Using CP2K 2026.2 at the optB88-vdW level, we calculated the mean nearest-neighbour distance and band gap of 8 films that contain hafnium. The values are listed below.

```
crystal          crystal structure                     film  mean nearest-neighbour distance (Å)  band gap (eV)
HfO2(001)                   P2_1/c                    5.2 Å                               1.9717          4.196
Hf2CN4(11-20)                P-3m1                    8.8 Å                               1.7045          1.938
HfSi(100)                     Pnma                   13.8 Å                               2.5747          0.000
HfTiNi2(001)                     –   8 Å, Ti at the surface                               2.4842          0.000
Hf2Ta4V3C9(001)                  –  14 Å, Hf at the surface                               2.1352          0.000
HfNi3Si4(001)                    –  11 Å, Hf at the surface                               2.3441          0.000
HfNi(001)                        –   8 Å, Hf at the surface                               2.5748          0.000
Hf3TiSi4(100)                    –  14 Å, Ti at the surface                               2.5503          0.000
```

HfNi(001) has the largest mean nearest-neighbour distance in the table, at 2.5748 Å, whereas the smallest mean nearest-neighbour distance belongs to Hf2CN4(11-20), at 1.7045 Å. Crystals with a larger mean nearest-neighbour distance tend to have a smaller band gap, although the trend is not perfect. The trend does not hold everywhere. Compare HfO2(001) and Hf2CN4(11-20), with a mean nearest-neighbour distance of 1.9717 Å and 1.7045 Å respectively. Although HfO2(001) has the larger mean nearest-neighbour distance, its band gap of 4.196 eV is larger than the 1.938 eV found for Hf2CN4(11-20).